A survey of point defects in crystals that contain germanium: computed maximum shift of a host atom and outward shift of the neighbours

Gathered in the table are 8 point defects in crystals that contain germanium, together with their maximum shift of a host atom and outward shift of the neighbours as calculated with tblite 0.8.0 using GFN1-xTB.

| crystal | crystal structure | defect | max. shift of a host atom (Å) | mean outward shift of neighbours (Å) |
|---|---|---|---|---|
| Si4Ge4SnC | Cm | Si vacancy (site 4 of 4), cell of 29 atoms | 1.9 | -0.568 |
| SiGe5Sn2 | R3m | Ge-on-Sn antisite (next to 1 Ge and 3 Sn), cell of 32 atoms | 0.6 | -0.323 |
| Si2GeSn | Pmm2 | Si vacancy (next to 2 Ge and 2 Si), +1.5% biaxial strain in the (001) plane, cell of 31 atoms | 0.5 | -0.396 |
| Si3Ge2 | Imm2 | Si vacancy (site 3 of 6), cell of 29 atoms | 0.3 | -0.109 |
| SiGe2Sn | I-42d | Ge-on-Sn antisite, −3% biaxial strain in the (001) plane, cell of 32 atoms | 0.1 | -0.144 |
| SiGe4 | R-3m | Ge vacancy (site 2 of 4), cell of 29 atoms | 0.1 | -0.134 |
| SiGe3 | Cm | Si vacancy (site 3 of 3), cell of 35 atoms | 0.1 | -0.074 |
| SiGe | R3m | Ge-on-Si antisite (next to 1 Ge and 3 Si), +0.5% biaxial strain in the (0001) plane, cell of 32 atoms | 0.1 | 0.041 |

The Si vacancy in Si4Ge4SnC has the smallest outward shift of the neighbours in the table, -0.568 Å, whereas that of the Ge-on-Si antisite in SiGe, 0.041 Å, is the largest. On the whole, the maximum shift of a host atom and the outward shift of the neighbours move in opposite directions: where the maximum shift of a host atom is larger, the outward shift of the neighbours is usually smaller. One departure from the trend concerns the Si vacancy in Si3Ge2 and the Ge-on-Sn antisite in SiGe2Sn. Although the maximum shift of a host atom of the Si vacancy in Si3Ge2 is larger, at 0.3 Å compared with 0.1 Å, its outward shift of the neighbours is larger, -0.109 Å against -0.144 Å.